**Results for crystals of 5 elements: band gap and mean nearest-neighbour distance**

For 16 crystals of 5 elements, band gap and mean nearest-neighbour distance were calculated with r2SCAN in the unnamed code and are given in the table. The mean atomic mass came from the formula, not from the calculations.

```
crystal,structure,mean atomic mass (u),band gap (eV),mean nearest-neighbour distance (Å)
NaLi2Sc3N3Cl3,Cm,26.7,3.88,2.296
YScAl2In4N8,Fmm2,47.4,1.09,2.195
Hf2Ti2NbC2N3,Imm2,61.2,0.00,2.187
Zr2HfTiSi4O16,C2,32.4,2.79,1.723
Al5Ga2InAs2P6,P1,45.3,1.82,2.389
BaLaAgTeO6,F-43m,60.8,0.82,2.161
Al2Ga6In4Sb9As3,Cm,93.8,0.19,2.609
Al2Ga3InAs4P2,Cm,61.6,1.45,2.418
Co2Cu2AgAuSn2,Pmmm,98.4,0.00,2.653
AlGaCd2As2S2,Pm,66.9,1.38,2.408
SiGe3SnPb2C,Amm2,98.9,0.00,2.361
Al2InB3Sb3As3,Cm,65.9,0.00,2.298
ZnHg3Te2SeS,Cm,129.2,0.00,2.587
Cs2InAgBr3Cl3,Fmm2,83.5,1.10,2.853
AlGaIn2AsP3,Pmm2,61.8,1.47,2.439
Sn2Pb2TeSe2S,P4/mmm,121.2,0.00,2.995
```

In most pairs of crystals, the one with the higher mean atomic mass also had the larger mean nearest-neighbour distance. Against this tendency, SiGe3SnPb2C had a higher mean atomic mass than AlGaIn2AsP3 (98.9 u and 61.8 u) but a smaller mean nearest-neighbour distance (2.361 Å and 2.439 Å). The mean nearest-neighbour distance ranged from 1.723 Å for Zr2HfTiSi4O16 to 2.995 Å for Sn2Pb2TeSe2S.